A table of elastic constant C44, Young's modulus and lattice parameter a for crystals of the Cu3Au type

The table lists the elastic constant C44, Young's modulus and lattice parameter a of 11 crystals of the Cu3Au type, calculated with MACE-MPA-0 in MACE 0.3.16.

```
crystal  C44 (GPa)  Young's modulus (GPa)  a (Å)
LaPb3        26.18                     52  4.958
Al3In        14.45                     41  4.224
TiAg3        37.12                     56  4.153
Au3Pd        45.78                     93  4.109
Ag3Ru        62.81                     99  4.088
LiGa3        14.43                     40  4.080
Ti3Zn        63.37                    100  4.013
MnPt3       113.83                    243  3.929
Fe3Au        90.89                    161  3.782
Co3Rh       136.03                    268  3.632
Co3Ru       139.07                    285  3.607
```

Ranked by elastic constant C44, the crystals appear in exactly the same sequence as when ranked by Young's modulus. Co3Ru has the highest Young's modulus in the table, 285 GPa, and LiGa3 has the lowest, 40 GPa.